The lattice parameter a, density, Fermi velocity and density of states near the Fermi level of crystals with the Heusler structure as calculated

This table holds calculated lattice parameter a, density, Fermi velocity and density of states near the Fermi level for 16 crystals with the Heusler structure. I ran the calculations in VASP at the r2SCAN level.

```
crystal  a (Å)  density (g/cm³)  mean Fermi velocity (×10⁵ m/s)  DOS within 0.2 eV of the Fermi level (states/eV per atom)
SrCdHg2   7.49            9.497                           8.851                                                      0.477
CuAu2Sn   6.58           13.463                           9.740                                                      0.256
TiTaNb2   6.57            9.699                           4.221                                                      1.785
NiAu2Sn   6.46           14.056                           6.522                                                      0.540
Li2CdGe   6.40            5.051                           8.532                                                      0.323
Cu2AgSn   6.30            9.375                          13.023                                                      0.206
Li2TiAl   6.18            2.498                           3.499                                                      0.557
Ni2HgGe   6.08           11.561                           5.498                                                      0.546
HfAlNi2   6.03            9.765                           3.966                                                      0.674
ZrGaCo2   6.03            8.463                           4.009                                                      0.354
Al2RhRu   5.95            8.126                           9.009                                                      0.255
Ru2SiGe   5.93            9.626                           9.131                                                      0.173
Co2ReGe   5.87           12.346                           5.151                                                      0.346
TiZnNi2   5.82            7.786                           3.788                                                      0.704
AlFe2Mo   5.81            7.932                           1.820                                                      0.810
LiNi2Si   5.49            6.109                           5.210                                                      0.565
```

I find that a higher density of states near the Fermi level usually goes with a lower Fermi velocity here. The tendency does not hold for TiTaNb2 and Li2TiAl. The density of states near the Fermi level of TiTaNb2 is higher (1.785 states/eV per atom against 0.557 states/eV per atom), but its Fermi velocity (4.221 ×10⁵ m/s) is higher than that of Li2TiAl (3.499 ×10⁵ m/s). Compared with Co2ReGe, NiAu2Sn is also out of line. Its density of states near the Fermi level is higher (0.540 states/eV per atom against 0.346 states/eV per atom), whereas its Fermi velocity is higher (6.522 ×10⁵ m/s against 5.151 ×10⁵ m/s). In this table the highest density of states near the Fermi level belongs to TiTaNb2, with 1.785 states/eV per atom, and the lowest density of states near the Fermi level to Ru2SiGe, with 0.173 states/eV per atom. The 3 crystals that contain titanium have a mean density of states near the Fermi level of 1.015 states/eV per atom, the others one of 0.425 states/eV per atom.